The band gaps in the following table were computed in VASP with LAK, for 13 crystals that contain sulfur. I should mention that the geometries were relaxed with r2SCAN before these calculations were done. I added the mean atomic mass for comparison. It comes from the formula, not from the calculations.

```
crystal,band gap (eV),mean atomic mass (u)
MgZn4S5 (R3m),3.31,44.6
Al2Se2S (Cm),2.10,48.8
GaCuS2 (I-42d),1.62,49.3
Mg5PbSe3S3 (Cm),2.68,55.2
PbSb2S3O3 (Cm),2.54,66.1
ZnSn4S5 (I4/mmm),0.43,70.1
Cd2TeS (R-3m),0.00,96.1
AgAuSeS (R3m),0.00,104.0
HfPt2TeSe3S2 (Cm),0.00,110.8
HfPbSb2S2 (P4mm),0.00,115.6
CdHg2Se2S (Imm2),0.21,117.3
Pb3SeS2 (P-3m1),1.05,127.4
Hg5PbSe3S3 (Cm),0.34,128.6
```

The band gap and the mean atomic mass mostly move in opposite directions here: when the band gap is larger, the mean atomic mass tends to be lower. Pb3SeS2 and Cd2TeS go against this. The band gap of Pb3SeS2 is larger (1.05 eV against 0.00 eV), but its mean atomic mass is higher than that of Cd2TeS (127.4 u against 96.1 u).